**Calculated values for films with (010) faces that contain iridium: work function and density of states near the Fermi level**

Here we turn to 7 films with (010) faces that contain iridium. Their work function and density of states near the Fermi level, as listed in the table, come from calculations with LDA performed in SIESTA. The structures used here are those obtained from a preceding relaxation with PBEsol.

| crystal | crystal structure | film | work function (eV) | DOS within 0.2 eV of the Fermi level (states/eV per atom) |
|---|---|---|---|---|
| Al3Ir(010) | C2/m | 7.3 Å | 4.3 | 0.4 |
| TiIrSi(010) | Pnma | 3.8 Å | 4.6 | 0.9 |
| AgIrTe4(010) | P2_1/c | 13.2 Å | 4.7 | 0.3 |
| PtIrSi2(010) | Pmc2_1 | 18.1 Å | 4.8 | 0.2 |
| Pd2RhIr(010) | C2/m | 4.1 Å | 4.8 | 1.8 |
| RhIr3(010) | C2/m | 5.4 Å | 4.9 | 1.8 |
| PtIrSiGe(010) | Pmc2_1 | 12.2 Å | 5.0 | 0.2 |

In this set, knowing the work function of a crystal says little about its density of states near the Fermi level. Of the crystals listed, 3 contain silicon. Their mean density of states near the Fermi level is 0.4 states/eV per atom, against 1.1 states/eV per atom for the remainder.